Calculated density and volume per atom of crystals that contain selenium

Calculations with PET-MAD-S 1.6 in UPET 0.3.1 supplied the density and volume per atom shown below for 13 crystals that contain selenium. The mean atomic mass is not a calculated result but follows directly from the formula.

| crystal | structure | density (g/cm³) | mean atomic mass (u) | volume per atom (Å³) |
|---|---|---|---|---|
| Hf2SeS | Imm2 | 10.71 | 117.0 | 18.1 |
| Ta2Se5 | Cmmm | 6.34 | 108.1 | 28.3 |
| Cd8Te3Se3S2 | Pm | 5.44 | 98.9 | 30.2 |
| RuSe2 | rutile | 7.05 | 86.3 | 20.3 |
| ZnCd3TeSeS2 | Pm | 5.20 | 84.2 | 26.9 |
| Zn4TeSe3 | Pmm2 | 5.39 | 78.3 | 24.1 |
| MgZnSnSe4 | Aem2 | 4.57 | 74.9 | 27.2 |
| MgZnTeSe | P3m1 | 4.42 | 74.1 | 27.8 |
| AlAgSe2 | Pm | 5.35 | 73.2 | 22.7 |
| LiNbSe3 | Imm2 | 5.07 | 67.4 | 22.1 |
| Ge8Se5S3 | C2/m | 5.18 | 67.0 | 21.5 |
| ZnGeSeS | Pmm2 | 4.92 | 62.3 | 21.0 |
| Ti8SeC2S | C222 | 4.54 | 43.2 | 15.8 |

On the whole, the mean atomic mass is higher where the density is higher. Compared with MgZnSnSe4, Ge8Se5S3 has the higher density (5.18 g/cm³ against 4.57 g/cm³) and yet the lower mean atomic mass (67.0 u against 74.9 u). That MgZnSnSe4 is less dense than Ge8Se5S3 while having heavier atoms is explained entirely by the greater room its atoms occupy, 27.2 Å³ per atom compared with 21.5 Å³. Density is mean atomic mass over volume per atom. A further exception is found in ZnGeSeS and MgZnTeSe. Although the density of ZnGeSeS is higher, at 4.92 g/cm³ compared with 4.42 g/cm³, its mean atomic mass (62.3 u) is lower than that of MgZnTeSe (74.1 u). Its atoms taking up more room (27.8 Å³ per atom against 21.0 Å³), MgZnTeSe is less dense than ZnGeSeS in spite of being made of heavier atoms. Because density is mean atomic mass divided by volume per atom, the difference in volume decides the matter. Of the crystals listed, Hf2SeS has the highest density, at 10.71 g/cm³, and MgZnTeSe the lowest, at 4.42 g/cm³.